# Calculated Fermi velocity and maximum zone-centre phonon frequency without LO shift of crystals that contain zirconium

Calculations with r2SCAN in GPAW give the Fermi velocity and maximum zone-centre phonon frequency without LO shift of the 11 crystals that contain zirconium listed in the table below. Unlike the other columns, the mean atomic mass is not calculated but follows from the formula alone.

```
crystal             mean atomic mass (u)  mean Fermi velocity (×10⁵ m/s)  max. phonon at Γ, no LO shift (cm⁻¹)
ZrCd3 (Cu3Au type)                107.11                           4.197                                   173
Zr2Cd (I4/mmm)                     98.29                           3.588                                   178
Zr2Cu (I4/mmm)                     82.00                           4.146                                   219
ZrHfSi2 (P4/mmm)                   81.47                           4.167                                   353
ZrZn (CsCl type)                   78.30                           3.509                                   177
ZrGa3 (I4/mmm)                     75.10                           7.951                                   251
ZrCo (CsCl type)                   75.08                           5.350                                   193
ZrTaC2 (P4/mmm)                    74.05                           7.949                                   620
ZrHfB2 (P4/mmm)                    72.83                           6.860                                   548
ZrZn3 (Fm-3m)                      71.84                           5.765                                   214
ZrN (rock salt)                    52.62                          10.411                                   483
```

The mean atomic mass tends to run against the Fermi velocity. Crystals whose Fermi velocity is higher mostly show a lower mean atomic mass, though not in every case. The tendency does not hold for ZrCd3 and ZrZn. Here the crystal with the higher Fermi velocity, ZrCd3 (4.197 ×10⁵ m/s against 3.509 ×10⁵ m/s), has the higher mean atomic mass: 107.11 u against 78.30 u. In Fermi velocity, ZrCd3 and ZrHfSi2 are almost alike, at 4.197 ×10⁵ m/s and 4.167 ×10⁵ m/s. In mean atomic mass they are not: ZrCd3 has 107.11 u, ZrHfSi2 has 81.47 u.